# Table of effective hole mass, band gap and volume per atom for crystals that contain magnesium

My calculations with r2SCAN in VASP 6.6.1 gave the effective hole mass, band gap and volume per atom of the 10 crystals that contain magnesium shown in the table.

```
crystal,structure,hole mass (mₑ),band gap (eV),volume per atom (Å³)
MgHfTiO5,Amm2,3.0,3.50,12.252
MgBe3Se4,P-43m,0.5,3.25,19.380
Li2MgSnSe2S2,Pc,0.7,2.66,23.982
MgZnCd2S4,Cm,0.5,2.16,23.186
Mg5ZnS6,Cmmm,0.6,1.86,17.303
MgZn2Hg2S5,Imm2,0.4,1.45,22.537
MgCd3Se4,Amm2,0.4,1.45,28.253
MgZn5TeSe3S2,Pm,0.4,1.37,23.105
MgSc4ZnSe8,F-43m,0.4,0.96,24.384
MgAg2SnSe4,I-42m,0.2,0.44,27.367
```

- When I compared the effective hole mass with the band gap, a larger effective hole mass was most of the time linked to a larger band gap.
- For Mg5ZnS6 and MgBe3Se4, the relation is reversed. The effective hole mass of Mg5ZnS6 is larger (0.6 mₑ against 0.5 mₑ), but its band gap is smaller (1.86 eV against 3.25 eV).
- I found the largest band gap for MgHfTiO5, at 3.50 eV, while the smallest belongs to MgAg2SnSe4, at 0.44 eV.

Calculations of this kind say nothing about whether all of these crystals can be made, and a few of them have only been described on paper.